For 9 films that contain germanium, the maximum atomic spin moment and work function were calculated with PBE using the unnamed plane-wave code, and the results are collected in the table below.

| crystal | crystal structure | film | max. spin moment of an atom (μB) | work function (eV) |
|---|---|---|---|---|
| MnFeGe4(100) | – | 9 Å, Ge at the surface | 2.639 | 4.50 |
| Mn3Fe3Si4Ge8(100) | – | 9 Å, Si at the surface | 2.183 | 4.72 |
| FeGe(001) | P2_13 | 4.7 Å | 2.215 | 4.50 |
| Mn2SiGe(100) | P2_1 | 4.6 Å | 2.750 | 4.36 |
| Co3Ge2(11-20) | P-6m2 | 7.9 Å | 1.112 | 4.80 |
| Mn3Fe3Ge8Pb4(100) | – | 9 Å, Pb at the surface | 2.610 | 3.83 |
| MnFeGe2(001) | P2_1 | 14.1 Å | 2.474 | 4.42 |
| NbFe6Ge6(10-11) | P6/mmm | 11.5 Å | 2.232 | 4.53 |
| Ni6PtGe(111) | – | 8 Å, Ge at the surface | 0.547 | 4.90 |

The work function and the maximum atomic spin moment broadly move in opposite directions: crystals with a larger work function mostly show a smaller maximum atomic spin moment. MnFeGe4(100) and MnFeGe2(001) go against this tendency. MnFeGe4(100) has the larger work function (4.50 eV against 4.42 eV), yet its maximum atomic spin moment is larger (2.639 μB against 2.474 μB). Ni6PtGe(111) tops the table for work function with 4.90 eV, while Mn3Fe3Ge8Pb4(100) comes last with 3.83 eV. Averaged over the 5 crystals that contain manganese, the work function is 4.37 eV. The remaining crystals average 4.68 eV.